## The formation energy and density of crystals of space group Cmmm

Below are calculated values of the formation energy and density for 15 crystals of space group Cmmm. The method is LDA, and the program is SIESTA 5.4.2.

| crystal | formation energy (eV/atom) | density (g/cm³) |
|---|---|---|
| ScNbO4 | -3.569 | 4.9 |
| TaVO4 | -3.097 | 7.8 |
| TaNb3O8 | -3.016 | 7.1 |
| Zr3HfS4O4 | -2.760 | 5.4 |
| ZrTi2Pb3O9 | -2.755 | 8.4 |
| VPO4 | -2.532 | 4.8 |
| SbPO4 | -1.699 | 5.5 |
| Sb3O7F | -1.491 | 6.1 |
| Al4CoNiIr2 | -0.816 | 10.4 |
| YIn3N4 | -0.733 | 7.9 |
| HfSnSe4 | -0.652 | 6.6 |
| NbMoSi4 | -0.562 | 6.1 |
| TiSnSe4 | -0.559 | 5.5 |
| TiAl2 | -0.458 | 3.7 |
| AuPt3 | 0.053 | 21.3 |

The density does not follow the formation energy in any clear way in this table. The density ranges from 3.7 g/cm³ for TiAl2 to 21.3 g/cm³ for AuPt3.